**Calculated density and volume per atom of crystals that contain cadmium**

We calculate the density and volume per atom of 8 crystals that contain cadmium with optB88-vdW, using VASP, and collect the values in the table below. The mean atomic mass in the table follows from the formula and is not a calculated result.

```
crystal           structure  density (g/cm³)  mean atomic mass (u)  volume per atom (Å³)
KCdF3      cubic perovskite              4.0                    42                 17.30
In2CdO4              spinel              6.7                    58                 14.32
CdS                 WC type              5.6                    72                 21.38
CdS               rock salt              5.8                    72                 20.73
ZnCdHg2S4             P-42m              5.9                    88                 24.74
Cd4TeSe3              P-43m              5.5                   102                 31.00
CdHg3S4               P-43m              6.6                   105                 26.63
CdTe              rock salt              6.9                   120                 28.70
```

Of all entries, Cd4TeSe3 reaches the largest volume per atom (31.00 Å³), while In2CdO4 shows the smallest (14.32 Å³). Crystals with a larger volume per atom mostly have a higher mean atomic mass as well. KCdF3 departs from this tendency: its volume per atom is larger than that of In2CdO4 (17.30 Å³ against 14.32 Å³), yet its mean atomic mass is lower (42 u against 58 u).